In the following table, 12 crystals that contain molybdenum are compared by their mean nearest-neighbour distance and formation energy, each value calculated with PET-MAD-S 1.6 in UPET.

```
crystal      structure  mean nearest-neighbour distance (Å)  formation energy (eV/atom)
TiMoN           I4_1md                               2.0282                     −0.9743
W2MoN3           P-62c                               2.1791                     −0.2715
Ti3MoSi4            Pm                               2.4549                     −0.6827
TaW2Mo2C5        P-6m2                               2.1967                     −0.2469
Ru2Mo           I4/mmm                               2.6785                      0.1236
NbMoSi4           Cmmm                               2.6370                     −0.4309
ZrWMoN3         Cmc2_1                               2.1820                     −0.8000
Ta3WMo2         P4/mmm                               2.7837                     −0.1628
MoP          rock salt                               2.4761                      0.0142
AgMo              Cmme                               2.6951                      0.2604
Hf2Mo3SiCN3       Imm2                               2.1599                     −0.6284
HfNb2Mo2C5        Imm2                               2.2096                     −0.4668
```

Of all the entries, AgMo reaches the highest formation energy and TiMoN the lowest formation energy, at 0.2604 eV/atom and −0.9743 eV/atom respectively. On the whole, a higher formation energy goes with a larger mean nearest-neighbour distance in this table. For W2MoN3 and Ti3MoSi4 the tendency does not hold. With −0.2715 eV/atom, the formation energy of W2MoN3 is higher than the −0.6827 eV/atom of Ti3MoSi4, yet its mean nearest-neighbour distance, 2.1791 Å, is smaller than 2.4549 Å.